# Bulk modulus and minimum optical phonon frequency of crystals of four elements

For 10 crystals of four elements, bulk modulus and minimum optical phonon frequency were computed. The method was PET-MAD-S 1.6, and the program was UPET. The table shows the results.

| crystal | structure | bulk modulus (GPa) | min. optical phonon at Γ (cm⁻¹) |
|---|---|---|---|
| GeSnTeS | P4/mmm | 51.79 | -172.5 |
| CdHg2SnS4 | Pmmm | 67.85 | -74.8 |
| La4ZnHgSe8 | I-4 | 44.48 | 14.4 |
| Zr2TaSi3C6 | P3m1 | 182.20 | 37.7 |
| Ga3InSb2P2 | R3m | 58.46 | 43.3 |
| LuYCuOs | F-43m | 104.88 | 100.8 |
| Ta2Nb2Mo2C3 | C2/m | 233.96 | 115.1 |
| WMoSbP3 | Cm | 149.33 | 133.0 |
| WMoSi2Ge2 | P4mm | 182.71 | 133.7 |
| Nb2WCN2 | C2 | 270.15 | 208.7 |

Sorted by bulk modulus, the crystals show a mostly rising minimum optical phonon frequency. A crystal with a higher bulk modulus usually has a higher minimum optical phonon frequency. Zr2TaSi3C6 and LuYCuOs break the trend. The bulk modulus is higher for Zr2TaSi3C6 (182.20 GPa) than for LuYCuOs (104.88 GPa). The minimum optical phonon frequency is lower for Zr2TaSi3C6 (37.7 cm⁻¹) than for LuYCuOs (100.8 cm⁻¹). The minimum optical phonon frequency is highest for Nb2WCN2 (208.7 cm⁻¹) and lowest for GeSnTeS (-172.5 cm⁻¹).

Note on the table: a negative phonon frequency denotes an imaginary frequency. Such a mode indicates that this form of the structure is not stable.